### Survey of work function and density of states near the Fermi level in sheets that contain tungsten

Using GPAW with PBEsol, we computed the work function and density of states near the Fermi level for a set of 9 sheets that contain tungsten, listed in the table that follows.

```
crystal    work function (eV)  DOS within 0.2 eV of the Fermi level (states/eV per atom)
WSnTe4                    4.8                                                        0.6
WSnS4                     5.5                                                        0.3
HfWSe4                    4.9                                                        0.5
CrWSn2Te6                 4.5                                                        0.7
NbWO4                     7.2                                                        0.3
WMo3S12                   5.3                                                        0.4
TiWTe4                    4.9                                                        0.7
WSnSe4                    5.1                                                        0.4
WMoSe6                    4.9                                                        0.4
```

Sorting the table by density of states near the Fermi level shows that the work function mostly goes the other way, so a higher density of states near the Fermi level tends to go with a smaller work function. Not every crystal fits, though. TiWTe4 has a density of states near the Fermi level of 0.7 states/eV per atom against 0.6 states/eV per atom for WSnTe4, but its work function, at 4.9 eV, is larger than the 4.8 eV of WSnTe4.

Splitting the table helps here: crystals that contain tellurium (3 of them) average 4.7 eV in work function, the remaining ones 5.5 eV. At the top of the range, the work function of NbWO4 is largest, at 7.2 eV. At the bottom sits CrWSn2Te6, with 4.5 eV.